Listed below are 9 crystals of space group P6_3/mmc together with their maximum atomic spin moment and density of states near the Fermi level. The values come from LDA calculations performed in FLEUR. The geometries were taken from an earlier relaxation performed with PBE.

```
crystal	max. spin moment of an atom (μB)	DOS within 0.2 eV of the Fermi level (states/eV per atom)
CsCuCl3	0.0	1.3
Mn3Sn	1.5	1.3
TiCuBi	0.4	1.2
Co	1.6	1.0
CsCoCl3	2.4	0.9
Fe3Sn	2.2	0.7
MnPtGe	3.4	0.7
MnGaPt	3.4	0.7
MnInPt	3.7	0.7
```

The densities of states near the Fermi level and maximum atomic spin moments broadly run against each other: where the density of states near the Fermi level is higher, the maximum atomic spin moment is mostly smaller. Mn3Sn and TiCuBi run counter to this tendency. Mn3Sn has the higher density of states near the Fermi level of the two, 1.3 states/eV per atom against 1.2 states/eV per atom, but a larger maximum atomic spin moment, 1.5 μB against 0.4 μB. The largest maximum atomic spin moment in the table belongs to MnInPt (3.7 μB), and the smallest to CsCuCl3 (0.0 μB).